## A table of calculated maximum zone-centre phonon frequency without LO shift and volume per atom for crystals that contain tin

Using VASP 6.6.1 and PBE, we determined the maximum zone-centre phonon frequency without LO shift and volume per atom of 16 crystals that contain tin. The table summarizes these results.

| crystal | structure | max. phonon at Γ, no LO shift (cm⁻¹) | volume per atom (Å³) |
|---|---|---|---|
| SnSb | rock salt | 74.50 | 29.63 |
| CuSn | P4/mmm | 104.69 | 19.12 |
| MgInSn2 | Heusler | 135.42 | 26.21 |
| CaCdSn2 | P4/mmm | 188.41 | 26.22 |
| RuSn2 | rutile | 244.33 | 24.35 |
| Ge3Sn | P6_3mc | 250.84 | 26.90 |
| Ca3SnO | Pm-3m | 281.05 | 22.80 |
| Si3GeSn2 | Imm2 | 402.66 | 25.92 |
| SnPbO3 | P4mm | 604.17 | 14.30 |
| SnPbO3 | Amm2 | 605.95 | 14.37 |
| NbSnPb2O6 | P4/mmm | 612.47 | 14.13 |
| Cd2Sn3O8 | C2/m | 614.68 | 14.29 |
| BaSnSO6 | F-43m | 677.41 | 12.69 |
| RbLaSn2O6 | P4/mmm | 677.53 | 14.07 |
| MgSnO3 | cubic perovskite | 755.40 | 13.05 |
| TaSiSnC | Pmm2 | 806.36 | 17.06 |

Crystals with a larger volume per atom mostly showed a lower maximum zone-centre phonon frequency without LO shift. The comparison of Ge3Sn with CuSn ran counter to this: a volume per atom of 26.90 Å³ against 19.12 Å³ came with a maximum zone-centre phonon frequency without LO shift of 250.84 cm⁻¹ against 104.69 cm⁻¹, so the maximum zone-centre phonon frequency without LO shift of Ge3Sn was higher. The 8 crystals that contain oxygen had a mean volume per atom of 14.96 Å³, compared with 24.43 Å³ for the others. The calculations placed SnSb at the top of the range in volume per atom, with 29.63 Å³, and BaSnSO6 at the bottom, with 12.69 Å³.